## Results for crystals that contain cadmium: mean nearest-neighbour distance and density

This table gives the mean nearest-neighbour distance and density of 7 crystals that contain cadmium as calculated with Stillinger-Weber in LAMMPS 22 Jul 2025. The column of mean atomic mass comes from the formula, not from the calculations.

```
crystal            mean atomic mass (u)  mean nearest-neighbour distance (Å)  density (g/cm³)
CdS (P3m1)                        72.23                                 2.53            4.830
Zn3CdSe4 (Cm)                     78.05                                 2.47            5.421
ZnCd4Se5 (I-4m2)                  90.99                                 2.57            5.676
CdHgS2 (Pna2_1)                   94.28                                 2.53            6.267
ZnCd2HgTe4 (I-4)                 125.15                                 2.71            6.407
Cd2Hg3Te3Se2 (Cm)                136.73                                 2.68            7.249
CdHg3Se4 (R3m)                   128.76                                 2.63            7.628
```

Crystals with a larger mean nearest-neighbour distance tend to have a higher mean atomic mass as well. CdS and Zn3CdSe4 go against this tendency: CdS has the larger mean nearest-neighbour distance (2.53 Å against 2.47 Å), yet its mean atomic mass is lower, 72.23 u against 78.05 u. In the mean nearest-neighbour distance column, the top value is found for ZnCd2HgTe4 and the bottom value for Zn3CdSe4, 2.71 Å and 2.47 Å respectively.